The following table gives calculated shear modulus, longitudinal speed of sound and minimum optical phonon frequency for 8 crystals of space group Imm2. The calculations used PET-OMat-S+D3(BJ) and were carried out in UPET 0.3.1.

```json
[
  {"crystal": "AuSi2P3", "shear modulus (GPa)": 45.03, "longitudinal speed of sound (km/s)": 5.6, "min. optical phonon at Γ (cm⁻¹)": 68.5},
  {"crystal": "CuSi2P3", "shear modulus (GPa)": 52.27, "longitudinal speed of sound (km/s)": 7.1, "min. optical phonon at Γ (cm⁻¹)": 92.9},
  {"crystal": "Lu3NiPt2Bi3", "shear modulus (GPa)": 51.18, "longitudinal speed of sound (km/s)": 3.6, "min. optical phonon at Γ (cm⁻¹)": 70.6},
  {"crystal": "Mg5TeSeS3", "shear modulus (GPa)": 15.19, "longitudinal speed of sound (km/s)": 5.0, "min. optical phonon at Γ (cm⁻¹)": 40.7},
  {"crystal": "Al4GaAs5", "shear modulus (GPa)": 39.75, "longitudinal speed of sound (km/s)": 5.6, "min. optical phonon at Γ (cm⁻¹)": 66.2},
  {"crystal": "AlGa2Sb2As", "shear modulus (GPa)": 31.99, "longitudinal speed of sound (km/s)": 4.4, "min. optical phonon at Γ (cm⁻¹)": 51.0},
  {"crystal": "Cd5TeSeS3", "shear modulus (GPa)": 14.67, "longitudinal speed of sound (km/s)": 3.7, "min. optical phonon at Γ (cm⁻¹)": 25.6},
  {"crystal": "Zr3Ge3N8", "shear modulus (GPa)": 74.39, "longitudinal speed of sound (km/s)": 6.9, "min. optical phonon at Γ (cm⁻¹)": 93.8}
]
```

The ranking by minimum optical phonon frequency and the ranking by shear modulus are identical for every crystal in the table.

Calculations of this kind do not tell us whether all of these crystals can be made, and some of them exist only on paper.